### Calculated values of degree of spin polarisation near the Fermi level, mean nearest-neighbour distance, density and net spin moment per atom for crystals that contain manganese

Calculations with PBEsol in the unnamed plane-wave code were carried out for 8 crystals that contain manganese. The resulting degree of spin polarisation near the Fermi level, mean nearest-neighbour distance, density and net spin moment per atom are summarized in the table.

| crystal | degree of spin polarisation (%) | mean nearest-neighbour distance (Å) | density (g/cm³) | net moment per atom (μB) |
|---|---|---|---|---|
| MnCu3Se2S2 (Cmm2) | 99.26 | 2.2348 | 4.91 | 0.250 |
| LiMnSO (P3m1) | 39.03 | 2.1159 | 4.14 | 0.525 |
| Mn2Co3Ni3 (P-4m2) | 29.78 | 2.4395 | 9.18 | 1.042 |
| MnP (Pnma) | 20.34 | 2.2415 | 6.23 | 0.614 |
| MnCoGe (P6_3/mmc) | 11.63 | 2.3843 | 8.81 | 0.944 |
| MnNiGe (P6_3/mmc) | 10.81 | 2.4029 | 8.62 | 0.869 |
| MnPd2Ge (Heusler) | 10.45 | 2.6496 | 9.87 | 1.012 |
| Mn3PtRu2Sb3 (P3m1) | 0.10 | 2.5872 | 9.36 | 0.984 |

In most cases, the density is higher where the net spin moment per atom is larger. An exception to this tendency is provided by LiMnSO and MnCu3Se2S2: LiMnSO has the larger net spin moment per atom of the two (0.525 μB against 0.250 μB), yet its density (4.14 g/cm³) is lower than that of MnCu3Se2S2 (4.91 g/cm³).